The table lists the density and longitudinal speed of sound of 7 crystals of space group I4/mmm, calculated with MACE-MPA-0+D3(BJ) in MACE.

```
crystal	density (g/cm³)	longitudinal speed of sound (km/s)
Ba4Hf2TiSnO12	7.447	6.25
Ba3Sn2O7	6.707	5.50
YBiSbBrO4	7.055	4.59
Na4BrCl3	2.530	4.18
Ba5CaSb2N2	5.388	3.56
Cs2Pb2BrCl5	4.143	2.99
Cs2Pb2Br5Cl	4.513	2.74
```

In terms of longitudinal speed of sound, Ba4Hf2TiSnO12 comes top with 6.25 km/s and Cs2Pb2Br5Cl bottom with 2.74 km/s. Where the longitudinal speed of sound is higher, the density is usually higher too, although the relation is not strict. Na4BrCl3 and Cs2Pb2Br5Cl run against this trend. The longitudinal speed of sound of Na4BrCl3 is higher (4.18 km/s versus 2.74 km/s), while its density is lower (2.530 g/cm³ versus 4.513 g/cm³). Crystals that contain oxygen, of which there are 3, have a mean longitudinal speed of sound of 5.45 km/s. The rest average 3.37 km/s.